Computed work function, mean nearest-neighbour distance and surface energy across films with (100) faces

Here are 20 films with (100) faces, with their work function, mean nearest-neighbour distance and surface energy as calculated with r2SCAN+rVV10 using the unnamed code.

| crystal | crystal structure | film | work function (eV) | mean nearest-neighbour distance (Å) | surface energy (J/m²) |
|---|---|---|---|---|---|
| NiAsO4(100) | I4_1md | 9.3 Å | 7.5 | 1.8037 | 0.99 |
| IrO2(100) | rutile | 6.8 Å | 6.4 | 1.9412 | 2.69 |
| NiSi(100) | Pmmn | 17.7 Å | 4.9 | 2.3068 | 1.88 |
| V8N(100) | P4_2/mnm | 17.2 Å | 4.9 | 2.1945 | 3.21 |
| NiGe(100) | Pnma | 8.0 Å | 4.8 | 2.3422 | 2.22 |
| PbSe2(100) | I4/mcm | 9.6 Å | 4.7 | 2.6098 | 0.53 |
| NiSn(100) | Pnma | 8.8 Å | 4.7 | 2.5129 | 1.57 |
| NiRuGe2(100) | P2_1 | 4.8 Å | 4.6 | 2.3990 | 1.74 |
| YRh2Ge2(100) | I4/mmm | 8.2 Å | 4.3 | 2.5301 | 1.99 |
| CeCo2Si2(100) | I4/mmm | 5.8 Å | 4.1 | 2.3673 | 2.36 |
| Hf2TaSi2(100) | P4/mbm | 16.9 Å | 4.1 | 2.5689 | 3.06 |
| ThCoSi3(100) | I4mm | 12.4 Å | 4.0 | 2.3984 | 1.64 |
| Ti2In5(100) | P4/mbm | 5.0 Å | 4.0 | 2.8584 | 1.44 |
| TaWMo(100) | I4mm | 4.8 Å | 3.9 | 2.5853 | 4.12 |
| Sr2Ca2BiSbO(100) | I4mm | 7.1 Å | 3.4 | 2.7343 | 1.12 |
| Ca4As2O(100) | I4/mmm | 6.7 Å | 3.3 | 2.5545 | 1.21 |
| Ti2BC(100) | P2_1/m | 4.4 Å | 3.3 | 2.0121 | 2.04 |
| Ca4P2O(100) | I4/mmm | 6.8 Å | 3.2 | 2.5054 | 1.23 |
| ZrTi5N6(100) | C2/m | 12.8 Å | 2.9 | 2.0858 | 2.05 |
| Ba2CuO3(100) | Immm | 9.4 Å | 2.8 | 2.1319 | 1.49 |

Knowing the mean nearest-neighbour distance of a crystal here says little about its work function. The 5 crystals that contain nickel have a mean work function of 5.3 eV, the others one of 4.0 eV.